Listed here are the formation energy, mean nearest-neighbour distance and density of states near the Fermi level of 11 crystals that contain ruthenium. Each value was computed with PBEsol in VASP.

| crystal | structure | formation energy (eV/atom) | mean nearest-neighbour distance (Å) | DOS within 0.2 eV of the Fermi level (states/eV per atom) |
|---|---|---|---|---|
| Co3Ru | P-6m2 | 0.11 | 2.447 | 1.033 |
| Ni3IrRu4 | Fmm2 | 0.11 | 2.556 | 1.262 |
| Ru2Si | P6_3/mmc | -0.19 | 2.471 | 1.312 |
| Ru3MoGe4 | R3 | -0.26 | 2.451 | 0.724 |
| TiTaNbRu3 | Amm2 | -0.41 | 2.635 | 0.763 |
| Pd4PtRuSi3 | Pm | -0.64 | 2.409 | 0.391 |
| TaAlRu2 | Heusler | -0.71 | 2.652 | 0.036 |
| Al3PtRu2 | Cmmm | -0.87 | 2.565 | 0.273 |
| KRu2BiO6 | P4/mmm | -1.19 | 2.087 | 0.526 |
| ScRuP | P-62m | -1.25 | 2.509 | 0.320 |
| BaAl2RuO6 | R32 | -1.99 | 1.936 | 0.366 |

In general, the higher the density of states near the Fermi level, the higher the formation energy. Not every pair fits. For BaAl2RuO6 the density of states near the Fermi level is 0.366 states/eV per atom, for TaAlRu2 it is 0.036 states/eV per atom, so BaAl2RuO6 has the higher density of states near the Fermi level. Its formation energy, -1.99 eV/atom, is still lower than that of TaAlRu2, -0.71 eV/atom.

The density of states near the Fermi level ranges from 0.036 states/eV per atom for TaAlRu2 to 1.312 states/eV per atom for Ru2Si. Averaged over the 3 crystals that contain aluminium, the density of states near the Fermi level is 0.225 states/eV per atom. For the others it is 0.791 states/eV per atom.